# Mean nearest-neighbour distance, formation energy and density results for crystals of 5 elements

Calculations with HSE06 in VASP were carried out for 9 crystals of 5 elements. The table lists the resulting mean nearest-neighbour distance, formation energy and density.

```
crystal,structure,mean nearest-neighbour distance (Å),formation energy (eV/atom),density (g/cm³)
Ag2HgSiTeSe3,Cm,2.462,-0.3195,6.1
GaAgHg2SeS3,Cm,2.409,-0.4217,6.3
Cd2Ag4GeSnS8,Pm,2.401,-0.4385,4.8
MgZn2Al3Sb3Te3,Cm,2.665,-0.4968,4.6
Li2HgSiTe3S,Cm,2.421,-0.6465,4.9
ZnInCdCuS4,I-4,2.386,-0.7287,4.6
Zr2HfTiS4O4,C2,2.091,-2.3235,4.6
KNaTaNbO6,Pmmm,2.141,-2.6932,5.8
Zr2HfTiS2O6,C2,2.012,-2.8093,4.8
```

A larger mean nearest-neighbour distance mostly went together with a higher formation energy. Against the tendency, MgZn2Al3Sb3Te3 shows a larger mean nearest-neighbour distance than GaAgHg2SeS3 (2.665 Å vs. 2.409 Å), while its formation energy is lower (-0.4968 eV/atom vs. -0.4217 eV/atom). The tendency likewise did not hold for Li2HgSiTe3S and Cd2Ag4GeSnS8. The mean nearest-neighbour distance of Li2HgSiTe3S was larger at 2.421 Å, compared with 2.401 Å for Cd2Ag4GeSnS8, while its formation energy was lower, at -0.6465 eV/atom compared with -0.4385 eV/atom. The mean nearest-neighbour distance ranged from 2.012 Å for Zr2HfTiS2O6 to 2.665 Å for MgZn2Al3Sb3Te3.